# Table of density, formation energy and volume per atom for crystals that contain mercury

None of the numbers below were measured. The density, formation energy and volume per atom of these 8 crystals that contain mercury were calculated with SevenNet-0 in SevenNet. Unlike the other properties, the mean atomic mass needs no calculation beyond simple arithmetic, since it comes straight from the formula.

```
crystal            density (g/cm³)  mean atomic mass (u)  formation energy (eV/atom)  volume per atom (Å³)
LiHg5O3F5 (R3m)                8.5                  82.3                     -1.0985                16.157
Mg3HgTe4 (R3m)                 4.6                  98.0                     -0.7177                35.100
Zn6CdHgSe8 (Cm)                5.5                  83.6                     -0.6275                25.247
Zn7HgTe8 (Pm)                  5.7                 104.9                     -0.4510                30.359
MnHgS2 (R3m)                   5.4                  79.9                     -0.3334                24.468
Au5HgSbO6 (P-31c)             11.7                 107.9                     -0.3302                15.371
HgPb2Te2Se (P3m1)              6.4                 158.2                     -0.3164                41.366
Hg6Te3SeS2 (P31m)              7.3                 144.1                     -0.1513                32.632
```

A higher mean atomic mass mostly comes with a higher formation energy. Compare Mg3HgTe4 with MnHgS2. Mg3HgTe4 has a higher mean atomic mass, 98.0 u against 79.9 u, and still its formation energy, at -0.7177 eV/atom, is lower than that of MnHgS2, at -0.3334 eV/atom.